**Table of change in volume per atom, substitution energy and distance to the site's neighbours for point defects in crystals that contain silicon**

For 8 point defects in crystals that contain silicon, this entry gives change in volume per atom, substitution energy and distance to the site's neighbours as obtained from PET-OMAD-S calculations in UPET.

\begin{tabular}{lrrrrr}
\hline
crystal & crystal structure & defect & change in volume (\%) & substitution energy (eV) & mean distance to neighbours (Å) \\
\hline
TaSi3C4 & P3m1 & N-doped, cell of 32 atoms & -0.8 & -1.17 & 1.93 \\
Si15Ge & Amm2 & P-doped, cell of 32 atoms & -0.6 & 0.15 & 2.34 \\
SiGe3 & R3m & P-doped, cell of 28 atoms & -0.7 & 0.26 & 2.37 \\
CaSi2 & R-3m & Ga-doped, cell of 24 atoms & 0.5 & -0.23 & 2.39 \\
NbSiC2 & P6\_3mc & As-doped, cell of 32 atoms & 2.9 & 1.01 & 2.42 \\
SiGe & R3m & Bi-doped, cell of 42 atoms & 1.8 & 1.38 & 2.67 \\
Zr2Si & I4/mcm & As-doped, cell of 24 atoms & 0.3 & -0.47 & 2.79 \\
Pt4Si3Ge & Pm & Sb-doped, cell of 32 atoms & 2.2 & 1.16 & 2.80 \\
\hline
\end{tabular}

Bi-doped SiGe shows the highest substitution energy in the table (1.38 eV), while N-doped TaSi3C4 shows the lowest (-1.17 eV). The change in volume per atom and the substitution energy mostly rise together in this table.

Compared with P-doped SiGe3, Ga-doped CaSi2 has a larger change in volume per atom, 0.5 % against -0.7 %. Even so, its substitution energy of -0.23 eV is lower than that of P-doped SiGe3, 0.26 eV. In the comparison of As-doped NbSiC2 with Bi-doped SiGe, too, the tendency does not hold. With 2.9 %, As-doped NbSiC2 has the larger change in volume per atom of the two (Bi-doped SiGe: 1.8 %), yet its substitution energy of 1.01 eV is lower than the 1.38 eV found for Bi-doped SiGe. A mean substitution energy of 0.74 eV holds for the 4 crystals that contain germanium. For the remaining crystals it is -0.21 eV. All defects here are neutral. Their energies refer to atoms exchanged with the pure elements.